For 7 crystals that contain lutetium, the table gives the minimum direct gaps that PBE0@PBE calculations in GPAW yield. We use crystal structures that PBEsol relaxed beforehand. We take the mean atomic mass from the chemical formula. No calculation is needed for it.

```
crystal   structure  mean atomic mass (u)  minimum direct gap (eV)
LuYMgO4        I4mm                 50.31                     5.97
LiLuO2         R-3m                 53.48                     7.54
LaLuO3       P2_1/m                 72.38                     6.83
LuTlTe2        R-3m                158.64                     2.59
LuTlS2         R-3m                110.87                     3.86
K2LuAgI6      Fm-3m                112.24                     4.02
LuTlSe2        R-3m                134.32                     3.05
```

As a rule, the minimum direct gap is smaller where the mean atomic mass is higher. Compare LiLuO2 with LuYMgO4: the mean atomic mass is 53.48 u for LiLuO2 and 50.31 u for LuYMgO4, while the minimum direct gap is 7.54 eV and 5.97 eV. So the crystal with the higher mean atomic mass here has the larger minimum direct gap. Of all entries, LiLuO2 has the largest minimum direct gap, at 7.54 eV, and LuTlTe2 the smallest minimum direct gap, at 2.59 eV.